**Young's modulus and elastic constant C44 calculated for crystals that contain nitrogen**

Calculations with PBEsol in Quantum ESPRESSO 7.5 give the Young's modulus and elastic constant C44 of the 12 crystals that contain nitrogen listed in the table below.

```
crystal,structure,Young's modulus (GPa),C44 (GPa)
AlGa2As2N,I-4m2,118.4,54
Hf5GeN8,F-43m,277.1,116
MgIn2GeN4,I-4,175.7,99
GaIn3N4,Pm-3m,269.7,132
YAlN2,R-3m,257.6,107
HfMoN,P3m1,327.0,103
TiMoN,P3m1,341.6,106
Sc3AlN4,Pm-3m,404.4,183
MgHf3N4,Pm-3m,465.6,170
BNO4,I-4,232.6,134
TaWN,P4/nmm,483.7,158
Au4BrN,P-43m,9.1,4
```

The Young's modulus tends to follow the elastic constant C44. Crystals whose elastic constant C44 is higher mostly show a higher Young's modulus, though not in every case. The tendency does not hold for BNO4 and HfMoN. Here the crystal with the higher elastic constant C44, BNO4 (134 GPa against 103 GPa), has the lower Young's modulus: 232.6 GPa against 327.0 GPa.

The comparison of GaIn3N4 with TiMoN likewise runs against the trend. The elastic constant C44 of GaIn3N4 is higher (132 GPa versus 106 GPa), but its Young's modulus of 269.7 GPa is lower than the 341.6 GPa of TiMoN. The Young's modulus spans a range from 9.1 GPa for Au4BrN up to 483.7 GPa for TaWN.